Band gap and maximum atomic spin moment of crystals that contain potassium from calculation

Using Quantum ESPRESSO, we computed the band gap and maximum atomic spin moment of 13 crystals that contain potassium at the PBE level. The results are listed in the table. The column for the mean atomic mass contains values derived from the chemical formulae, not from the calculations.

| crystal | structure | mean atomic mass (u) | band gap (eV) | max. spin moment of an atom (μB) |
|---|---|---|---|---|
| KFe2Se3 | Cmcm | 65 | 0.00 | 2.6 |
| K3MoI6 | Fm-3m | 97 | 1.44 | 2.3 |
| KMnI3 | P6_3/mmc | 95 | 1.74 | 4.4 |
| K2MgMnF6 | C2/m | 27 | 2.65 | 4.2 |
| K2InCoF6 | Fm-3m | 37 | 0.00 | 2.3 |
| KTl2MoF6 | Fm-3m | 66 | 0.50 | 1.7 |
| KCrS2 | R-3m | 39 | 1.16 | 2.8 |
| KCoO2 | I-42d | 33 | 0.00 | 2.2 |
| KRuO4 | I4_1/a | 34 | 0.00 | 0.4 |
| KCo2Hg9 | P6/mmm | 164 | 0.00 | 1.4 |
| K3Mo2Cl9 | P6_3/mmc | 45 | 0.90 | 1.3 |
| RbKMn2F6 | Fm-3m | 35 | 2.66 | 4.2 |
| KLaCrO4 | Cmcm | 42 | 0.00 | 1.5 |

In general, the maximum atomic spin moment increases with the band gap, so that a larger band gap mostly goes along with a larger maximum atomic spin moment. Comparing K3Mo2Cl9 and KFe2Se3 shows a deviation from this behaviour, since K3Mo2Cl9 combines a larger band gap (0.90 eV against 0.00 eV) with a maximum atomic spin moment that is smaller (1.3 μB against 2.6 μB).